# Table of minimum optical phonon frequency, transverse speed of sound, bulk modulus and minimum direct gap for crystals of four elements

For this part of the report, 12 crystals of four elements were calculated with PBE in VASP, and their minimum optical phonon frequency, transverse speed of sound, bulk modulus and minimum direct gap are given in the table.

| crystal | min. optical phonon at Γ (cm⁻¹) | transverse speed of sound (km/s) | bulk modulus (GPa) | minimum direct gap (eV) |
|---|---|---|---|---|
| CsCdIBr2 (P4/mmm) | 18 | 1.5 | 22.02 | 0.59 |
| Na4VSbAs4 (I222) | 52 | 1.7 | 26.15 | 1.18 |
| Mg2BeCd2Te5 (R3m) | 22 | 1.7 | 37.18 | 1.34 |
| Al3Ga2InSb6 (P31m) | 41 | 2.4 | 45.57 | 0.19 |
| AlGaSbAs (Cm) | 43 | 2.7 | 54.34 | 0.34 |
| AlInAsP (Pmm2) | 80 | 2.9 | 63.72 | 0.88 |
| ScCuSeO (Pmm2) | 72 | 2.9 | 83.39 | 0.33 |
| CaTiTeO2 (P4/mmm) | -431 | 3.3 | 88.48 | 0.84 |
| GaInCu2O4 (P2/m) | 57 | 2.7 | 131.84 | 0.46 |
| YSc2In2N5 (C2/m) | 109 | 4.0 | 169.58 | 1.51 |
| YNbSi2O8 (I-4m2) | 121 | 4.5 | 191.00 | 2.71 |
| HfAl2SnO6 (P4/mmm) | -221 | 4.0 | 194.63 | 2.24 |

When the crystals were compared, those with a higher bulk modulus mostly also had a higher transverse speed of sound. An exception to this was GaInCu2O4: its bulk modulus (131.84 GPa) was higher than that of AlInAsP (63.72 GPa), but its transverse speed of sound (2.7 km/s) was lower than that of AlInAsP (2.9 km/s). The transverse speed of sound ranged from 1.5 km/s for CsCdIBr2 to 4.5 km/s for YNbSi2O8. In the table of phonon frequencies, a negative value stood for an imaginary frequency, which meant that the structure was not stable in this form.